With PBE in VASP, the net spin moment per atom and mean nearest-neighbour distance were calculated for 11 crystals that contain molybdenum, and the table collects the results. Only the mean atomic mass is taken directly from the formula.

```json
[
  {"crystal": "LiMoP2O8", "structure": "P2_1/c", "net moment per atom (μB)": 0.08, "mean nearest-neighbour distance (Å)": 1.5928, "mean atomic mass (u)": 24.40},
  {"crystal": "K3Mo2Cl9", "structure": "P6_3/mmc", "net moment per atom (μB)": 0.29, "mean nearest-neighbour distance (Å)": 2.6343, "mean atomic mass (u)": 44.87},
  {"crystal": "CoMoB", "structure": "Pnma", "net moment per atom (μB)": 0.00, "mean nearest-neighbour distance (Å)": 2.1789, "mean atomic mass (u)": 55.23},
  {"crystal": "Zr2VMoN4", "structure": "P4mm", "net moment per atom (μB)": 0.12, "mean nearest-neighbour distance (Å)": 2.1246, "mean atomic mass (u)": 48.17},
  {"crystal": "MnMo3N4", "structure": "P2/m", "net moment per atom (μB)": 0.16, "mean nearest-neighbour distance (Å)": 2.1163, "mean atomic mass (u)": 49.85},
  {"crystal": "Ta2NbCo8Mo", "structure": "P3m1", "net moment per atom (μB)": 0.44, "mean nearest-neighbour distance (Å)": 2.4770, "mean atomic mass (u)": 85.19},
  {"crystal": "KAl2MoF6", "structure": "Fm-3m", "net moment per atom (μB)": 0.30, "mean nearest-neighbour distance (Å)": 2.3330, "mean atomic mass (u)": 30.30},
  {"crystal": "ZrCrMo4N6", "structure": "P3m1", "net moment per atom (μB)": 0.11, "mean nearest-neighbour distance (Å)": 2.1564, "mean atomic mass (u)": 50.92},
  {"crystal": "FeMo7", "structure": "Im-3m", "net moment per atom (μB)": 0.24, "mean nearest-neighbour distance (Å)": 2.7084, "mean atomic mass (u)": 90.94},
  {"crystal": "Ca3HfMoO7", "structure": "I4mm", "net moment per atom (μB)": 0.05, "mean nearest-neighbour distance (Å)": 2.1154, "mean atomic mass (u)": 42.22},
  {"crystal": "CrMoN2", "structure": "P-3m1", "net moment per atom (μB)": 0.05, "mean nearest-neighbour distance (Å)": 2.0845, "mean atomic mass (u)": 43.99}
]
```

The net spin moment per atom and the mean nearest-neighbour distance tend to increase together across the table. A counterexample is LiMoP2O8, whose net spin moment per atom of 0.08 μB is larger than the 0.00 μB of CoMoB, while its mean nearest-neighbour distance, 1.5928 Å, is smaller than the 2.1789 Å found for CoMoB. No crystal in the table exceeds the net spin moment per atom of Ta2NbCo8Mo (0.44 μB), and none falls below that of CoMoB (0.00 μB).

Calculations of this kind do not show whether all of these crystals can be made, and some exist only on paper.